**Table of elastic constant C33 and transverse speed of sound for crystals that contain hafnium**

Here are 14 crystals that contain hafnium. For each I give the elastic constant C33 and transverse speed of sound as I calculated them at the SevenNet-0 level with SevenNet 0.13.0.

```
crystal     structure  C33 (GPa)  transverse speed of sound (km/s)
ZrHfSnSe6        P3m1         72                              1.56
HfTi2N3        I4/mmm        522                              3.83
HfPtBi           I4mm         90                              1.26
Hf4TiCN4          R3m        370                              2.99
Na2Hf3Cl8        R-3m         50                              1.85
Ba3HfTi2O9      P-3m1        293                              3.80
HfTaSiC           R3m        254                              2.49
Sr3Hf2TaO9      P-3m1        233                              3.11
ZrHfCO         P4/mmm        544                              3.26
Hf4C3O           R-3m        344                              2.90
Sr2HfNbO6      P4/mmm        305                              3.34
Hf2CN4          P-3m1        318                              1.97
Zr2HfTiSe8      P-4m2        141                              1.70
ZrHfSeC           R3m        300                              2.81
```

There is a loose tendency for crystals with a higher elastic constant C33 to have a higher transverse speed of sound too. Compare Hf2CN4 with Sr3Hf2TaO9. The elastic constant C33 of Hf2CN4 is 318 GPa, that of Sr3Hf2TaO9 233 GPa, but the transverse speed of sound of Hf2CN4, 1.97 km/s, is lower than that of Sr3Hf2TaO9, 3.11 km/s. I see this again for Hf4TiCN4 against Ba3HfTi2O9. The values of 370 GPa and 293 GPa make Hf4TiCN4 the one with the higher elastic constant C33, whereas its transverse speed of sound, at 2.99 km/s, is lower than the value for Ba3HfTi2O9, 3.80 km/s. ZrHfCO comes out on top in elastic constant C33 at 544 GPa, while Na2Hf3Cl8 sits at the bottom with 50 GPa. The 3 crystals that contain nitrogen have a mean elastic constant C33 of 403 GPa. For the others it is 239 GPa.

Whether all these crystals can be made is not something these calculations reveal, and some of them exist only on paper.